**Work function and density of states near the Fermi level across films with (001) faces, as calculated**

The table below lists the work function and density of states near the Fermi level of 7 films with (001) faces, all calculated with PBE+D3(BJ) in CP2K 2026.2. All geometries had first been relaxed with PBE, a different method from the one used here.

| crystal | crystal structure | film | work function (eV) | DOS within 0.2 eV of the Fermi level (states/eV per atom) |
|---|---|---|---|---|
| CuSe2(001) | Pnnm | 9.5 Å | 5.09 | 0.59 |
| La2BC3(001) | – | 13 Å, B at the surface | 5.74 | 0.42 |
| MgAl2Cu(001) | Cmcm | 14.2 Å | 4.41 | 0.37 |
| La2SiC3(001) | – | 13 Å, Si at the surface | 5.06 | 0.36 |
| La2GeC3(001) | – | 13 Å, Ge at the surface | 4.91 | 0.34 |
| Cu(001) | fcc | 10.9 Å | 4.59 | 0.34 |
| LaC2(001) | – | 13 Å, C at the surface | 3.92 | 0.32 |

Of all the crystals listed, La2BC3(001) has the largest work function (5.74 eV) and LaC2(001) the smallest work function (3.92 eV). As a rule, though not without exceptions, the work function is larger where the density of states near the Fermi level is higher. MgAl2Cu(001) and La2GeC3(001) do not fit the pattern. The density of states near the Fermi level of MgAl2Cu(001), 0.37 states/eV per atom, is higher than that of La2GeC3(001), 0.34 states/eV per atom, but its work function is smaller: 4.41 eV versus 4.91 eV.